## The maximum zone-centre phonon frequency without LO shift and density of states near the Fermi level of crystals of space group P6/mmm

The table below lists the maximum zone-centre phonon frequency without LO shift and density of states near the Fermi level of 14 crystals of space group P6/mmm, all calculated with PBEsol in the unnamed code.

```
crystal	max. phonon at Γ, no LO shift (cm⁻¹)	DOS within 0.2 eV of the Fermi level (states/eV per atom)
ThPt5	239	0.76
Ni3AuSn2	262	0.59
GaIr3Ge2	277	0.46
Ni3CuSn2	282	0.52
ZnCo	314	0.74
LaAl2	334	0.56
LaTiAl4	374	0.61
ThRu3Si2	439	0.64
NbB2	815	0.33
TaB2	818	0.32
VB2	945	0.39
ThCu2H2	968	0.51
TiC2	1136	0.34
NiC6	1491	0.06
```

There is a general tendency in the table for a higher maximum zone-centre phonon frequency without LO shift to go along with a lower density of states near the Fermi level. One exception is ThRu3Si2. Its maximum zone-centre phonon frequency without LO shift of 439 cm⁻¹ is higher than the 277 cm⁻¹ of GaIr3Ge2, but its density of states near the Fermi level, at 0.64 states/eV per atom, is higher than that of GaIr3Ge2, at 0.46 states/eV per atom.

The highest density of states near the Fermi level belongs to ThPt5 (0.76 states/eV per atom), while NiC6 has the lowest (0.06 states/eV per atom). The 3 crystals that contain thorium have a mean density of states near the Fermi level of 0.64 states/eV per atom, while the rest average 0.45 states/eV per atom.